The shear modulus and c-axis lattice thermal conductivity at 300 K of 14 crystals of space group P-4m2 were computed with PET-OMAD-S. UPET was used for all runs, and the table shows the results.

| crystal | shear modulus (GPa) | c-axis lattice thermal conductivity at 300 K (W/(m K)) |
|---|---|---|
| Mg3HgS4 | 16.7 | 1 |
| Cd3HgS4 | 16.1 | 2 |
| InCuTe2 | 17.4 | 7 |
| MgZnTe2 | 16.1 | 9 |
| AlGa2InAs4 | 31.6 | 10 |
| InAlSb2 | 24.1 | 11 |
| Al3InSb2As2 | 28.8 | 15 |
| ZnBeSe2 | 38.2 | 19 |
| ZnBeS2 | 45.8 | 22 |
| ScAl2Ga3N6 | 78.7 | 34 |
| ScInN2 | 43.1 | 37 |
| Be2TeS | 49.4 | 38 |
| GaInN2 | 70.2 | 64 |
| AlBAs2 | 52.5 | 65 |

The 3 crystals that contain nitrogen have a mean shear modulus of 64.0 GPa. The others have a mean of 30.6 GPa. Crystals with a higher shear modulus mostly have a higher c-axis lattice thermal conductivity at 300 K as well. Compare ScAl2Ga3N6 with Be2TeS. The shear modulus is 78.7 GPa for ScAl2Ga3N6 and 49.4 GPa for Be2TeS. The c-axis lattice thermal conductivity at 300 K is 34 W/(m K) for ScAl2Ga3N6 and 38 W/(m K) for Be2TeS, so it is lower for the crystal with the higher shear modulus.